Here are 8 crystals that contain rhenium. The columns show formation energy and bulk modulus. These are calculated values. The method is PBEsol, and the program is Quantum ESPRESSO.

```json
[
  {"crystal": "OsRe7", "structure": "P-6m2", "formation energy (eV/atom)": -0.030, "bulk modulus (GPa)": 399.8},
  {"crystal": "TaRe2", "structure": "CdI2 type", "formation energy (eV/atom)": -0.042, "bulk modulus (GPa)": 323.8},
  {"crystal": "Os7Re", "structure": "P-6m2", "formation energy (eV/atom)": -0.049, "bulk modulus (GPa)": 431.6},
  {"crystal": "V2ReW", "structure": "Heusler", "formation energy (eV/atom)": -0.252, "bulk modulus (GPa)": 287.5},
  {"crystal": "VRe", "structure": "CsCl type", "formation energy (eV/atom)": -0.355, "bulk modulus (GPa)": 308.6},
  {"crystal": "ReTeS", "structure": "F-43m", "formation energy (eV/atom)": -0.415, "bulk modulus (GPa)": 80.9},
  {"crystal": "LiRePb2O6", "structure": "Fm-3m", "formation energy (eV/atom)": -1.556, "bulk modulus (GPa)": 108.2},
  {"crystal": "NaReO4", "structure": "I4_1/a", "formation energy (eV/atom)": -1.853, "bulk modulus (GPa)": 28.7}
]
```

Compare the formation energy with the bulk modulus. Crystals with a higher formation energy mostly have a higher bulk modulus too. This is a tendency, not a rule. An exception is OsRe7 compared with Os7Re. Its formation energy is higher: -0.030 eV/atom versus -0.049 eV/atom. Its bulk modulus is lower: 399.8 GPa versus 431.6 GPa. Among these crystals, Os7Re has the highest bulk modulus. NaReO4 has the lowest one.